## Comparing density, volume per atom and effective hole mass across crystals that contain sulfur

This table lists the density, volume per atom and effective hole mass of 9 crystals that contain sulfur. The values were calculated with PBEsol in GPAW.

| crystal | density (g/cm³) | volume per atom (Å³) | hole mass (mₑ) |
|---|---|---|---|
| ZrHf3S8 (I-42m) | 6.14 | 19.91 | 0.39 |
| GaCuSeS (Cc) | 5.05 | 20.08 | 0.21 |
| Cs2HgTeS (Pmc2_1) | 5.05 | 41.20 | 1.12 |
| Cs2HgS2 (Pbam) | 4.88 | 36.12 | 2.91 |
| Ga2S3 (R-3c) | 4.31 | 18.16 | 0.55 |
| MgZn7Se2S6 (P3m1) | 4.24 | 20.38 | 0.40 |
| MgZn5S6 (P3m1) | 3.81 | 19.76 | 0.47 |
| Rb2Li2SeS (P4mm) | 3.36 | 24.38 | 0.97 |
| Rb2S3 (Cmc2_1) | 3.04 | 29.21 | 2.59 |

The effective hole mass and the volume per atom seem to rise together. There may be exceptions to this. One exception can be seen when Ga2S3 is compared with GaCuSeS. Ga2S3 has the larger effective hole mass, 0.55 mₑ against 0.21 mₑ. But its volume per atom is smaller, 18.16 Å³ against 20.08 Å³. The effective hole mass ranges from 0.21 mₑ for GaCuSeS to 2.91 mₑ for Cs2HgS2.